Survey of crystals that contain sulfur with respect to density of states near the Fermi level and maximum atomic spin moment

For 10 crystals that contain sulfur, the density of states near the Fermi level and maximum atomic spin moment were calculated with LDA using VASP. The results are collected in the following table. The atomic positions and cell parameters were fixed at the result of a preceding relaxation with PBEsol. The column for mean atomic mass is computed from the formula of each crystal and is independent of the method used.

```
crystal             mean atomic mass (u)  DOS within 0.2 eV of the Fermi level (states/eV per atom)  max. spin moment of an atom (μB)
BaTi2Sb2S (P4/mmm)                 84.77                                                      1.137                             0.000
Co3Ge2S2 (R-3m)                    55.17                                                      0.691                             0.000
Sr2CdMoS6 (I4/m)                   57.60                                                      0.674                             0.003
Co3Sn2S2 (R-3m)                    68.33                                                      0.615                             0.242
RbFeS2 (C2/c)                      51.36                                                      0.862                             0.614
VCrS4 (Cmmm)                       38.53                                                      0.776                             1.533
MnS (NiAs type)                    43.50                                                      0.496                             2.595
Mn2ZnS3 (Immm)                     45.24                                                      0.596                             3.630
Mn2NiSe2S (P3m1)                   59.76                                                      0.572                             3.682
MnCu2SnS4 (I-42m)                  53.62                                                      0.206                             3.864
```

Across the table, the maximum atomic spin moment tends to decrease as the density of states near the Fermi level increases, though not in every case. One departure from the trend concerns RbFeS2 and Co3Ge2S2. With a density of states near the Fermi level of 0.862 states/eV per atom, RbFeS2 lies above Co3Ge2S2 at 0.691 states/eV per atom, but its maximum atomic spin moment, 0.614 μB, is larger than that of Co3Ge2S2, 0.000 μB.

The comparison of VCrS4 with Sr2CdMoS6 gives a further counterexample. Here VCrS4 has the higher density of states near the Fermi level (0.776 states/eV per atom versus 0.674 states/eV per atom), and its maximum atomic spin moment, at 1.533 μB, is nevertheless larger than the value of 0.003 μB for Sr2CdMoS6. The mean maximum atomic spin moment is 3.443 μB for the 4 crystals that contain manganese and 0.399 μB for all other crystals in the table.